For 8 point defects in crystals that contain oxygen we tabulate the gap between filled and empty levels, maximum shift of a host atom, defect formation energy and outward shift of the neighbours. These are computed results, obtained with PBE using VASP.

```
crystal    crystal structure                                             defect  gap between filled and empty levels (eV)  max. shift of a host atom (Å)  defect formation energy (eV)  mean outward shift of neighbours (Å)
RbClO3                   R3m                        O vacancy, cell of 34 atoms                                       3.4                           0.23                          1.02                                 -0.08
AlGaO3                    Cm  Al-on-Ga antisite (6-fold site), cell of 30 atoms                                       3.1                           0.08                         -3.01                                 -0.06
Mg2GeSnO6                 R3                Sn-on-Ge antisite, cell of 40 atoms                                       3.0                           0.16                          0.35                                  0.12
CsLiSO4                 P6_3                        S vacancy, cell of 27 atoms                                       1.7                           0.45                         13.50                                 -0.24
Li2NbBiO6                 R3                Bi-on-Nb antisite, cell of 40 atoms                                       1.5                           0.17                          6.57                                  0.13
YScTa2O8                  P2         O vacancy (next to 1 Ta), cell of 23 atoms                                       1.1                           0.09                          6.58                                 -0.04
Mg2Zr3O8              P6_3mc                Mg-on-Zr antisite, cell of 26 atoms                                       0.3                           0.18                          6.80                                  0.01
LiTa2AgO6                 R3                       Ag vacancy, cell of 39 atoms                                       0.0                           0.12                          0.34                                 -0.01
```

The maximum shift of a host atom and the defect formation energy tend to rise together: a larger maximum shift of a host atom mostly goes with a higher defect formation energy. Compare the O vacancy in RbClO3 with the O vacancy in YScTa2O8. The maximum shift of a host atom is 0.23 Å for the O vacancy in RbClO3 and 0.09 Å for the O vacancy in YScTa2O8, so the O vacancy in RbClO3 has the larger maximum shift of a host atom, but its defect formation energy is lower: 1.02 eV against 6.58 eV. The maximum shift of a host atom ranges from 0.08 Å for the Al-on-Ga antisite in AlGaO3 up to 0.45 Å for the S vacancy in CsLiSO4.

Defect energies are for neutral defects, with atoms exchanged with the pure elements.